# Reading a table of maximum zone-centre phonon frequency without LO shift, minimum optical phonon frequency and volume per atom for crystals of two elements

Each row of the table is one of 13 crystals of two elements, and the columns give the maximum zone-centre phonon frequency without LO shift, minimum optical phonon frequency and volume per atom. These values were obtained by calculation with CHGNet 0.3.0 in the chgnet package.

| crystal | structure | max. phonon at Γ, no LO shift (cm⁻¹) | min. optical phonon at Γ (cm⁻¹) | volume per atom (Å³) |
|---|---|---|---|---|
| TiH2 | fluorite | 749 | 599.1 | 7.2 |
| LuIn3 | Cu3Au type | 60 | 33.3 | 24.5 |
| Cr2Al | I4/mmm | 322 | 174.6 | 12.6 |
| GaNi3 | Cu3Au type | 226 | 125.9 | 11.4 |
| WO3 | ReO3 type | 506 | −157.7 | 14.4 |
| FeNi2 | I4/mmm | 201 | 117.2 | 10.9 |
| InP | Pa-3 | 196 | −30.3 | 24.0 |
| Al4C3 | R-3m | 693 | 141.7 | 11.7 |
| MnFe | CsCl type | 98 | 91.1 | 10.9 |
| WN | WC type | 293 | 227.7 | 10.4 |
| LuB2 | P6/mmm | 459 | 269.5 | 11.2 |
| GaAs | wurtzite | 109 | 23.9 | 24.0 |
| TaMn2 | P6_3/mmc | 203 | 23.0 | 13.1 |

The largest volume per atom belongs to LuIn3 (24.5 Å³), the smallest to TiH2 (7.2 Å³). In this table, minimum optical phonon frequency and volume per atom tend to pull against each other, with a higher minimum optical phonon frequency in most cases pairing with a smaller volume per atom. The trend breaks for Cr2Al and MnFe: Cr2Al has a higher minimum optical phonon frequency (174.6 cm⁻¹, against 91.1 cm⁻¹ for MnFe), but the volume per atom of Cr2Al is larger, at 12.6 Å³ against 10.9 Å³. A negative number among the phonon frequencies is the usual way of writing an imaginary frequency. If you see one, you can conclude that the structure, as given, is not stable.